Here are 8 point defects in crystals that contain zirconium, each with its defect formation energy, outward shift of the neighbours and gap between filled and empty levels. None of these numbers is measured. They come from PBE calculations that I ran in VASP.

| crystal | crystal structure | defect | defect formation energy (eV) | mean outward shift of neighbours (Å) | gap between filled and empty levels (eV) |
|---|---|---|---|---|---|
| ZrTi2Pb3O9 | Pmm2 | Ti vacancy, cell of 29 atoms | 12.4 | 0.34 | 0.594 |
| Zr2SiGeO8 | I-4 | Ge-on-Zr antisite (site 1 of 2), cell of 24 atoms | 7.5 | -0.04 | 1.979 |
| ZrSiO4 | F-43m | O vacancy, cell of 23 atoms | 5.8 | -0.30 | 3.224 |
| ZrCd2O4 | spinel | O vacancy, cell of 27 atoms | 4.1 | -0.10 | 1.621 |
| Ba2ZrSnO6 | P4/mmm | O vacancy (next to 1 Sn and 1 Zr), cell of 29 atoms | 4.1 | -0.06 | 1.494 |
| ZrHfGe2O8 | I-4 | O vacancy (site 1 of 2), cell of 23 atoms | 3.8 | -0.32 | 2.586 |
| Na3ZrF8 | Cmcm | F vacancy (next to 1 Na and 1 Zr), cell of 23 atoms | 1.1 | 0.00 | 0.112 |
| Zr2HfSiO8 | Cmm2 | Hf-on-Zr antisite (site 1 of 2), cell of 24 atoms | -0.4 | -0.02 | 2.559 |

I see a general tendency for the outward shift of the neighbours to be smaller when the gap between filled and empty levels is larger. It is a tendency, not a law. The rule does not hold for the Hf-on-Zr antisite in Zr2HfSiO8 compared with the O vacancy in ZrCd2O4. Its gap between filled and empty levels is larger (2.559 eV versus 1.621 eV), but its outward shift of the neighbours is larger (-0.02 Å versus -0.10 Å). With a gap between filled and empty levels of 2.586 eV for the O vacancy in ZrHfGe2O8 and 2.559 eV for the Hf-on-Zr antisite in Zr2HfSiO8, the two are nearly alike in that respect. Their outward shifts of the neighbours, -0.32 Å and -0.02 Å, are not. Splitting the table in two, I get a mean gap between filled and empty levels of 2.587 eV for the 3 crystals that contain silicon and of 1.281 eV for the rest. The largest gap between filled and empty levels in the table belongs to the O vacancy in ZrSiO4, at 3.224 eV, and the smallest to the F vacancy in Na3ZrF8, at 0.112 eV.

I treat the defects as neutral and quote their energies for atoms exchanged with the pure elements.